### Table of outward shift of the neighbours, maximum shift of a host atom and defect formation energy for silicon vacancies

The table lists the outward shift of the neighbours, maximum shift of a host atom and defect formation energy of 11 silicon vacancies, calculated with PBE in VASP.

| crystal | crystal structure | defect | mean outward shift of neighbours (Å) | max. shift of a host atom (Å) | defect formation energy (eV) |
|---|---|---|---|---|---|
| Si3P4 | I-43d | Si vacancy, cell of 27 atoms | -0.5 | 1.137 | 0.6 |
| Si7C | P-43m | Si vacancy (next to 4 Si), cell of 31 atoms | -0.3 | 0.462 | 2.0 |
| Si2GeSn | P-4m2 | Si vacancy, +2.4% biaxial strain in the (001) plane, cell of 31 atoms | -0.2 | 0.382 | 1.8 |
| Si9Sn | R3m | Si vacancy (site 5 of 9), cell of 29 atoms | -0.2 | 0.451 | 3.2 |
| ZrTiSi4 | F222 | Si vacancy (next to 9 Si, 3 Ti and 2 Zr), cell of 35 atoms | -0.1 | 0.928 | 2.1 |
| Hf3TaSi8 | C222 | Si vacancy (next to 4 Hf, 9 Si and 1 Ta), cell of 23 atoms | 0.0 | 0.086 | 2.2 |
| CoNi3Si8 | I4/mmm | Si vacancy, cell of 23 atoms | 0.0 | 0.069 | 1.4 |
| SiO2 | P4_2/mnm | Si vacancy, +1.2% biaxial strain in the (001) plane, cell of 23 atoms | 0.1 | 0.157 | 13.4 |
| SiGeO4 | Cmmm | Si vacancy, cell of 23 atoms | 0.1 | 0.203 | 13.5 |
| SiC | wurtzite | Si vacancy, cell of 35 atoms | 0.2 | 0.201 | 7.5 |
| Si3Ge3N8 | Imm2 | Si vacancy (4-fold site), cell of 27 atoms | 0.3 | 0.468 | 8.5 |

The outward shift of the neighbours is largest for the Si vacancy in Si3Ge3N8, with 0.3 Å, and smallest for the Si vacancy in Si3P4, with -0.5 Å. On the whole, the outward shift of the neighbours is larger where the defect formation energy is higher, although the tendency is not strict. An exception is seen for the Si vacancy in Si9Sn and the Si vacancy in CoNi3Si8: the Si vacancy in Si9Sn has the higher defect formation energy of the two (3.2 eV against 1.4 eV), yet its outward shift of the neighbours is smaller (-0.2 Å against 0.0 Å).

The energies listed are for neutral defects, with the pure elements as the source and sink of atoms.